Crystals of two elements: minimum direct gap, effective electron mass and effective hole mass from calculation

Using Quantum ESPRESSO at the PBEsol level, the minimum direct gap, effective electron mass and effective hole mass were worked out for 12 crystals of two elements, as the table shows. All crystal structures had been relaxed beforehand using PBE.

| crystal | minimum direct gap (eV) | electron mass (mₑ) | hole mass (mₑ) |
|---|---|---|---|
| SiC (wurtzite) | 3.8 | 0.355 | 0.7 |
| Rh2O3 (R-3c) | 0.8 | 2.655 | 2.1 |
| ZrO2 (fluorite) | 3.7 | 0.796 | 0.7 |
| NaO (Immm) | 2.0 | 0.761 | 2.8 |
| ScN (P6_3/mmc) | 1.1 | 0.351 | 0.3 |
| BN (wurtzite) | 8.1 | 0.412 | 0.7 |
| SiGe (wurtzite) | 0.3 | 0.126 | 0.2 |
| Si9Ge5 (R3m) | 0.8 | 0.263 | 0.1 |
| TiO2 (C2/m) | 2.9 | 1.998 | 3.7 |
| Ga2O3 (R-3c) | 2.5 | 0.207 | 1.4 |
| GaN (wurtzite) | 1.7 | 0.153 | 0.4 |
| HfO2 (P2_1/c) | 4.1 | 1.411 | 2.4 |

Among these crystals, Rh2O3 had the largest effective electron mass, at 2.655 mₑ, and SiGe the smallest, at 0.126 mₑ. Where the effective electron mass was larger, the effective hole mass was usually larger too. One exception was SiC compared with Ga2O3. Its effective electron mass was larger, at 0.355 mₑ versus 0.207 mₑ, but its effective hole mass, at 0.7 mₑ, was smaller than the 1.4 mₑ of Ga2O3. The expected order also failed to hold for Rh2O3 and NaO. It was Rh2O3 that had the larger effective electron mass, 2.655 mₑ against 0.761 mₑ, but the effective hole mass of Rh2O3 was smaller, 2.1 mₑ against 2.8 mₑ for NaO.